**Young's modulus and Grüneisen parameter of crystals that contain nitrogen**

To get a feel for how such data can be read, we start from a table of 12 crystals that contain nitrogen. Their Young's modulus and Grüneisen parameter were calculated with PET-OMAD-S in UPET. The values of mean atomic mass are not outcomes of the calculations but follow from the formula of each crystal.

\begin{tabular}{lrrrr}
\hline
crystal & structure & Young's modulus (GPa) & mean atomic mass (u) & Grüneisen parameter at 300 K \\
\hline
Al6AsN5 & P31m & 225.1 & 26 & 0.78 \\
GaBN2 & P-4m2 & 415.6 & 27 & 0.99 \\
InB2N3 & P3m1 & 292.3 & 30 & 1.36 \\
ScGaN2 & P3m1 & 157.0 & 36 & 0.69 \\
Sc3InN4 & Pm-3m & 333.6 & 38 & 1.87 \\
GaN & P4\_2/mnm & 214.7 & 42 & 0.82 \\
HfTi3N4 & Pm-3m & 383.4 & 47 & 2.02 \\
Ga4AsN3 & P-43m & 173.1 & 49 & 0.68 \\
NaSnN & P6\_3mc & 98.3 & 52 & 1.23 \\
TiTaN2 & P-3m1 & 416.5 & 64 & 1.74 \\
In4SbN3 & P-43m & 83.7 & 78 & 0.76 \\
Ta2NbN3 & P-6m2 & 485.4 & 83 & 1.67 \\
\hline
\end{tabular}

As a rule of thumb for this table, a larger Grüneisen parameter mostly comes with a higher Young's modulus, even if not every pair of crystals follows it. Not every pair follows the trend, however. HfTi3N4 has a larger Grüneisen parameter than Ta2NbN3, with 2.02 compared with 1.67, but its Young's modulus of 383.4 GPa is lower than the 485.4 GPa of Ta2NbN3.

A second exception comes from NaSnN and Al6AsN5. Of the two, NaSnN has the larger Grüneisen parameter, 1.23 against 0.78, yet its Young's modulus of 98.3 GPa is lower than the 225.1 GPa of Al6AsN5. Of all the crystals listed, HfTi3N4 has the largest Grüneisen parameter (2.02) and Ga4AsN3 the smallest (0.68).